## Films that contain tellurium: calculated ionisation energy, electron affinity and band gap

In a series of Quantum ESPRESSO 7.5 calculations with RPBE, the ionisation energy, electron affinity and band gap were determined for 7 films that contain tellurium, and the table summarizes the outcome. Before these calculations, the crystal structures had been relaxed with PBEsol.

```json
[
  {"crystal": "CdTe(110)", "crystal structure": "zinc blende", "film": "20.6 Å", "ionisation energy (eV)": 5.1, "electron affinity (eV)": 3.920, "band gap (eV)": 1.213},
  {"crystal": "CdHg2Te3(010)", "crystal structure": "–", "film": "14 Å, Te at the surface", "ionisation energy (eV)": 4.9, "electron affinity (eV)": 4.260, "band gap (eV)": 0.663},
  {"crystal": "ZnHg2Te2S(010)", "crystal structure": "Imm2", "film": "8.8 Å", "ionisation energy (eV)": 4.7, "electron affinity (eV)": 4.152, "band gap (eV)": 0.589},
  {"crystal": "GeTe(11-20)", "crystal structure": "–", "film": "10 Å, Ge at the surface", "ionisation energy (eV)": 4.6, "electron affinity (eV)": 4.064, "band gap (eV)": 0.532},
  {"crystal": "CdHg2Te2Se(010)", "crystal structure": "–", "film": "14 Å, Se at the surface", "ionisation energy (eV)": 5.1, "electron affinity (eV)": 4.643, "band gap (eV)": 0.446},
  {"crystal": "Ge3Pb2Te5(11-20)", "crystal structure": "–", "film": "10 Å, Pb at the surface", "ionisation energy (eV)": 3.8, "electron affinity (eV)": 3.561, "band gap (eV)": 0.217},
  {"crystal": "ScCoTe(110)", "crystal structure": "half-Heusler", "film": "8.4 Å", "ionisation energy (eV)": 3.4, "electron affinity (eV)": 3.241, "band gap (eV)": 0.156}
]
```

The 3 crystals that contain cadmium have a mean ionisation energy of 5.0 eV, while the remaining crystals average 4.1 eV. On the whole, the ionisation energy is higher where the band gap is larger, even if not every pair of crystals follows this pattern. Not all crystals follow the trend, as ZnHg2Te2S(010) and CdHg2Te2Se(010) show. The band gap is larger for ZnHg2Te2S(010) (0.589 eV versus 0.446 eV), but the ionisation energy of ZnHg2Te2S(010), 4.7 eV, is lower than that of CdHg2Te2Se(010), 5.1 eV.